# Point defects in crystals that contain aluminium compared by substitution energy and maximum gap near the Fermi level

The table below lists the substitution energy and maximum gap near the Fermi level of 12 point defects in crystals that contain aluminium, calculated with PBE in Quantum ESPRESSO.

\begin{tabular}{lrrrr}
\hline
crystal & crystal structure & defect & substitution energy (eV) & max. gap near the Fermi level (eV) \\
\hline
Al3GaSb4 & R3m & Hg-doped, cell of 32 atoms & 0.96 & 0.3 \\
Y2ScAlN4 & R-3m & Si-doped, cell of 32 atoms & 3.27 & 0.5 \\
InAlN2 & Cm & C-doped, cell of 32 atoms & 3.41 & 0.6 \\
AlIn5P6 & Pm & As-doped, cell of 24 atoms & 0.08 & 0.6 \\
Al3SbAs2 & Imm2 & Ge-doped, cell of 30 atoms & 1.52 & 0.6 \\
GaAlAs2 & R3m & Zn-doped, cell of 28 atoms & 0.84 & 0.8 \\
AlInS3 & R3c & Br-doped, cell of 30 atoms & 0.84 & 1.2 \\
Al3GaAsP3 & Pmm2 & Sn-doped, cell of 32 atoms & 1.66 & 1.4 \\
GaAlN2 & P-4m2 & P-doped, cell of 32 atoms & 2.65 & 1.8 \\
Al3InN4 & P-43m & Zn-doped, cell of 32 atoms & 1.09 & 2.3 \\
Al2GaN3 & Cm & Si-doped, cell of 36 atoms & 0.80 & 3.2 \\
LaYScAlO6 & R3 & Sr-doped, cell of 40 atoms & 3.56 & 4.6 \\
\hline
\end{tabular}

Comparing the substitution energy with the maximum gap near the Fermi level, we find no clear pattern connecting the two for these crystals. In the table, Sr-doped LaYScAlO6 has the highest substitution energy and As-doped AlIn5P6 the lowest, with values of 3.56 eV and 0.08 eV respectively.